**Calculation of formation energy, volume per atom and density for crystals that contain carbon**

The formation energy, volume per atom and density of 13 crystals that contain carbon were obtained from PBEsol calculations performed with VASP and are collected in the table.

| crystal | formation energy (eV/atom) | volume per atom (Å³) | density (g/cm³) |
|---|---|---|---|
| Al4C3 (R-3m) | -0.11 | 11.5 | 2.973 |
| MgMnC2O6 (R-3) | -1.81 | 9.7 | 3.421 |
| Si2Ge3SnPbC (Pm) | 0.31 | 22.5 | 5.656 |
| Si2Sn5C3 (Cm) | 0.65 | 19.3 | 5.892 |
| GeSnC2 (P3m1) | 0.77 | 14.3 | 6.268 |
| Ti5TaC6 (C2/m) | -0.92 | 10.1 | 6.747 |
| HfV2CN2 (P3m1) | -1.13 | 9.6 | 9.222 |
| HfMoC2 (P-3m1) | -0.15 | 11.6 | 10.659 |
| TaMoCN (Pmm2) | -0.70 | 10.5 | 12.002 |
| TiTa3WC5 (Imm2) | -0.59 | 10.6 | 13.052 |
| TaC (P-62m) | -0.14 | 11.9 | 13.435 |
| HfNbW4C6 (P3m1) | -0.16 | 10.7 | 13.990 |
| Ta3CN2 (P-3m1) | -0.84 | 10.9 | 14.768 |

Where the volume per atom is larger, the formation energy is mostly higher too. A departure from this tendency is seen for Si2Ge3SnPbC and GeSnC2. Although the volume per atom of Si2Ge3SnPbC (22.5 Å³) is larger than that of GeSnC2 (14.3 Å³), its formation energy is lower, at 0.31 eV/atom against 0.77 eV/atom. A further exception is observed for Ta3CN2 and TiTa3WC5: the volume per atom of Ta3CN2 is larger (10.9 Å³ against 10.6 Å³), but its formation energy is lower than that of TiTa3WC5 (-0.84 eV/atom against -0.59 eV/atom). The 3 crystals that contain tin have a mean formation energy of 0.58 eV/atom, while the mean for the others is -0.66 eV/atom. The highest formation energy in the table is found for GeSnC2 (0.77 eV/atom), and the lowest for MgMnC2O6 (-1.81 eV/atom).